The table below lists the Poisson's ratio, mean nearest-neighbour distance, density and Young's modulus of 18 crystals that contain gold, all calculated with SevenNet-l3i5 in SevenNet 0.13.0.

```
crystal,structure,Poisson's ratio,mean nearest-neighbour distance (Å),density (g/cm³),Young's modulus (GPa)
AuPt7,Fm-3m,0.3971,2.83,20.3,140.57
TlAu7O4,C2/m,0.4381,2.08,12.0,21.11
NiCu4Au3Sn4,Amm2,0.4084,2.64,10.6,53.78
Cu7Au,P-6m2,0.4035,2.58,10.5,89.76
InAuPdSn,P3m1,0.4098,2.80,10.1,43.58
AuPdSnSb,P3m1,0.4154,2.79,10.1,43.82
CoCuAu2Sn4,P2/m,0.3852,2.66,10.0,56.55
Ag3Au5Sn8,C2/m,0.3996,2.87,9.8,39.43
CuAgAu2Sn4,P2/m,0.3898,2.79,9.5,44.53
NiCu2AuSn4,P3m1,0.3888,2.61,9.0,55.00
AlGa3Au2,Pn-3m,0.4594,2.67,8.9,18.42
Au3AsSe3,R3c,0.3355,2.47,8.7,25.97
Cu5AuSn6,P-3m1,0.3850,2.64,8.5,51.08
CoNi2AuSi4,Pm,0.3961,2.30,7.6,102.49
Al2CuAuO4,P-6m2,0.3296,1.94,7.2,174.63
LiAuB2C2,P-3m1,0.3096,1.89,6.9,128.53
LiMg2Au,R-3m,0.3838,2.75,5.6,29.75
Ca4AgAuO6,C2/m,0.2844,2.23,5.4,103.90
```

- There is a general tendency for the density to be higher in crystals whose Poisson's ratio is higher.
- Exceptions exist. For AlGa3Au2, the Poisson's ratio is 0.4594 and the density 8.9 g/cm³, for AuPt7 they are 0.3971 and 20.3 g/cm³, so the Poisson's ratio of AlGa3Au2 is higher while its density is lower.
- At the top end of the Poisson's ratio range sits AlGa3Au2 with 0.4594, and at the bottom end sits Ca4AgAuO6 with 0.2844.
- The Poisson's ratio of AuPt7 is 0.3971, almost the same as the 0.3996 of Ag3Au5Sn8. Their density values are clearly apart, though, at 20.3 g/cm³ and 9.8 g/cm³.
- Of the crystals listed, 3 contain oxygen. Their mean Poisson's ratio is 0.3507, while the others have a mean of 0.3911.